Listed below are the ionisation energy and electron affinity of 7 films that contain titanium. The numbers come from calculations with PBEsol as the method and VASP as the code.

<table>
<tr><th>crystal</th><th>crystal structure</th><th>film</th><th>ionisation energy (eV)</th><th>electron affinity (eV)</th></tr>
<tr><td>Li2TiO3(010)</td><td>Immm</td><td>5.9 Å</td><td>4.9</td><td>3.78</td></tr>
<tr><td>TiC(110)</td><td>zinc blende</td><td>14.9 Å</td><td>3.6</td><td>3.42</td></tr>
<tr><td>HfTiC2(10-10)</td><td>R-3m</td><td>3.6 Å</td><td>3.9</td><td>3.47</td></tr>
<tr><td>HfTiO4(110)</td><td>I4_1/amd</td><td>4.8 Å</td><td>7.6</td><td>4.43</td></tr>
<tr><td>TiO2(110)</td><td>P4_2/mnm</td><td>6.5 Å</td><td>7.5</td><td>5.17</td></tr>
<tr><td>TiNiGe(110)</td><td>half-Heusler</td><td>7.9 Å</td><td>4.2</td><td>4.09</td></tr>
<tr><td>Cs2TiBr2Cl4(110)</td><td>Imm2</td><td>6.0 Å</td><td>6.3</td><td>4.36</td></tr>
</table>

Of all crystals in the table, TiO2(110) has the largest electron affinity, at 5.17 eV, and TiC(110) the smallest, at 3.42 eV. As a rule, where the electron affinity is larger, the ionisation energy is higher too. Compare TiO2(110) with HfTiO4(110): although TiO2(110) has the larger electron affinity, 5.17 eV as opposed to 4.43 eV, its ionisation energy (7.5 eV) is lower than that of HfTiO4(110) (7.6 eV). Averaged over the 3 crystals that contain oxygen, the electron affinity is 4.46 eV, and over the remaining ones it is 3.83 eV.